Using PBE+D3(BJ) as implemented in CP2K, we computed the minimum direct gap, effective electron mass and volume per atom of 11 crystals that contain gallium, and the table shows them side by side.

| crystal | structure | minimum direct gap (eV) | electron mass (mₑ) | volume per atom (Å³) |
|---|---|---|---|---|
| Ga2O3 | Ia-3 | 2.332 | 0.22 | 10.3 |
| AlGaCu2O4 | P-3m1 | 2.018 | 0.53 | 10.6 |
| Ga3InO6 | Cm | 1.328 | 0.18 | 11.7 |
| Ga2InN3 | I-4m2 | 0.575 | 0.07 | 13.0 |
| AlGa2InS6 | R3 | 1.087 | 0.11 | 18.8 |
| AlGa2P3 | P6_3mc | 1.629 | 0.33 | 20.3 |
| AlGa3P4 | R3m | 1.755 | 0.34 | 20.3 |
| Ga2S3 | Cc | 1.684 | 0.23 | 21.4 |
| AlGa2In2P5 | R3m | 0.850 | 0.10 | 22.5 |
| Al3GaSbAs3 | Ima2 | 0.514 | 0.14 | 24.4 |
| GaInSe2 | R3m | 0.318 | 0.07 | 27.1 |

Ga2O3 has the smallest volume per atom in the set, 10.3 Å³, while that of GaInSe2 is the largest, at 27.1 Å³. A larger volume per atom generally goes with a smaller minimum direct gap here, although individual crystals may not follow it. One pair that goes against it is Ga2S3 and Ga2InN3. Although Ga2S3 has the larger volume per atom, 21.4 Å³ compared with 13.0 Å³, its minimum direct gap of 1.684 eV is larger than the 0.575 eV of Ga2InN3.

Whether every crystal here can actually be made is a question these calculations cannot answer, and some are known only on paper.